# Volume per atom, density and band gap of crystals that contain bromine

The volume per atom, density and band gap of 14 crystals that contain bromine follow. They were calculated with VASP 6.6.1, using LAK. Unlike the other columns, the mean atomic mass follows from the formula.

| crystal | structure | mean atomic mass (u) | volume per atom (Å³) | density (g/cm³) | band gap (eV) |
|---|---|---|---|---|---|
| Cs4GePb3Br12 | Im-3m | 109.2 | 40.81 | 4.4 | 2.02 |
| Cs4CdPb3Br12 | Im-3m | 111.2 | 40.66 | 4.5 | 2.32 |
| K2IBr | P4/mmm | 71.2 | 39.95 | 3.0 | 4.62 |
| Sr2CaAsBr3 | P4/mmm | 75.7 | 33.91 | 3.7 | 1.91 |
| K2PbBr6 | P4/mnc | 85.0 | 33.85 | 4.2 | 0.89 |
| RbS3Br | R3m | 52.3 | 33.71 | 2.6 | 1.98 |
| CsMgBr3 | P6_3/mmc | 79.4 | 32.87 | 4.0 | 5.09 |
| Na2IBr | P4/mmm | 63.2 | 30.44 | 3.4 | 4.68 |
| Li2IBr | P4/mmm | 55.2 | 24.98 | 3.7 | 5.39 |
| Ag2BrCl | P4/mmm | 82.8 | 24.62 | 5.6 | 1.51 |
| Sr2TiBr2N2 | I4/mmm | 58.7 | 20.64 | 4.7 | 0.32 |
| Li4Br3Cl | Pm-3m | 37.9 | 19.90 | 3.2 | 6.59 |
| RbBrO3 | R3m | 42.7 | 17.72 | 4.0 | 4.33 |
| LiBrO3 | R3m | 27.0 | 15.99 | 2.8 | 4.25 |

In most cases a larger volume per atom goes with a higher mean atomic mass. This is a tendency, not a law. Compare RbS3Br and Ag2BrCl. The volume per atom of RbS3Br is larger: 33.71 Å³ against 24.62 Å³. But its mean atomic mass is lower: 52.3 u against 82.8 u. Of all entries, Cs4GePb3Br12 has the largest volume per atom: 40.81 Å³. At the other end is LiBrO3, with 15.99 Å³. Of the crystals listed, 3 contain lead. Mean volume per atom: 38.44 Å³. Mean for the remainder: 26.79 Å³.